# Calculated mean nearest-neighbour distance and band gap for single layers that contain chlorine

This section reports calculated mean nearest-neighbour distance and band gap for 14 single layers that contain chlorine. All values come from PBEsol calculations carried out in GPAW.

```
crystal	mean nearest-neighbour distance (Å)	band gap (eV)
Hf2PSeSCl	2.541	0.2
Ba4ZrSn3P4Cl4	2.772	0.0
Ba4Zr3SnP4Cl4	2.748	0.0
TiCl3	2.396	0.0
IrRuCl6	2.334	0.0
NaNbCl6	2.402	2.3
NiICl	2.502	0.0
Bi2Br3Cl3	2.766	3.1
LiBiCl4	2.630	2.8
TiFeCl6	2.360	0.0
NbSeSCl2	2.377	1.4
CaMg2Cl6	2.520	5.5
ZrHfP2ICl	2.602	1.1
ZrSnN2Cl2	2.300	1.3
```

The largest mean nearest-neighbour distance in the table belongs to Ba4ZrSn3P4Cl4 (2.772 Å). The smallest mean nearest-neighbour distance belongs to ZrSnN2Cl2 (2.300 Å). The band gap and the mean nearest-neighbour distance do not appear to be related in any consistent way here.